Here are 18 crystals of space group R3m. The columns show Fermi velocities. These are calculated values. The method is PBEsol, and the program is GPAW. Before these calculations, the structures were relaxed. The method for that step was PBE. The atomic mass column needs no calculation. The formula fixes it.

```json
[
  {"crystal": "CdPtAs2", "mean atomic mass (u)": 114.33, "mean Fermi velocity (×10⁵ m/s)": 5.937},
  {"crystal": "TiWC", "mean atomic mass (u)": 81.24, "mean Fermi velocity (×10⁵ m/s)": 2.597},
  {"crystal": "BaHfO2", "mean atomic mass (u)": 86.95, "mean Fermi velocity (×10⁵ m/s)": 1.982},
  {"crystal": "InAuSeS", "mean atomic mass (u)": 105.71, "mean Fermi velocity (×10⁵ m/s)": 5.368},
  {"crystal": "TaSiC2", "mean atomic mass (u)": 58.26, "mean Fermi velocity (×10⁵ m/s)": 3.639},
  {"crystal": "NbSiC2", "mean atomic mass (u)": 36.25, "mean Fermi velocity (×10⁵ m/s)": 3.320},
  {"crystal": "HfTiC", "mean atomic mass (u)": 79.46, "mean Fermi velocity (×10⁵ m/s)": 3.148},
  {"crystal": "SiGe2Pb", "mean atomic mass (u)": 95.14, "mean Fermi velocity (×10⁵ m/s)": 6.110},
  {"crystal": "Hg2AsF", "mean atomic mass (u)": 123.78, "mean Fermi velocity (×10⁵ m/s)": 4.696},
  {"crystal": "NiSnAs2", "mean atomic mass (u)": 81.81, "mean Fermi velocity (×10⁵ m/s)": 5.163},
  {"crystal": "BaZrO2", "mean atomic mass (u)": 65.14, "mean Fermi velocity (×10⁵ m/s)": 1.761},
  {"crystal": "In2AsN", "mean atomic mass (u)": 79.64, "mean Fermi velocity (×10⁵ m/s)": 3.639},
  {"crystal": "TaVSiC", "mean atomic mass (u)": 68.00, "mean Fermi velocity (×10⁵ m/s)": 3.494},
  {"crystal": "ZnPtAs2", "mean atomic mass (u)": 102.58, "mean Fermi velocity (×10⁵ m/s)": 5.710},
  {"crystal": "GaAuAsP", "mean atomic mass (u)": 93.15, "mean Fermi velocity (×10⁵ m/s)": 6.202},
  {"crystal": "ZrNbSiC", "mean atomic mass (u)": 56.06, "mean Fermi velocity (×10⁵ m/s)": 3.411},
  {"crystal": "Ga2BiP", "mean atomic mass (u)": 94.85, "mean Fermi velocity (×10⁵ m/s)": 4.524},
  {"crystal": "HgPtAs2", "mean atomic mass (u)": 136.38, "mean Fermi velocity (×10⁵ m/s)": 6.135}
]
```

GaAuAsP has the highest Fermi velocity in the table, at 6.202 ×10⁵ m/s. BaZrO2 has the lowest, at 1.761 ×10⁵ m/s. The mean atomic mass tends to follow the Fermi velocity. Crystals whose Fermi velocity is higher mostly have a mean atomic mass that is higher. TaSiC2 and BaHfO2 break this trend. TaSiC2 has the higher Fermi velocity of the two, 3.639 ×10⁵ m/s against 1.982 ×10⁵ m/s. Yet its mean atomic mass is lower: 58.26 u against 86.95 u.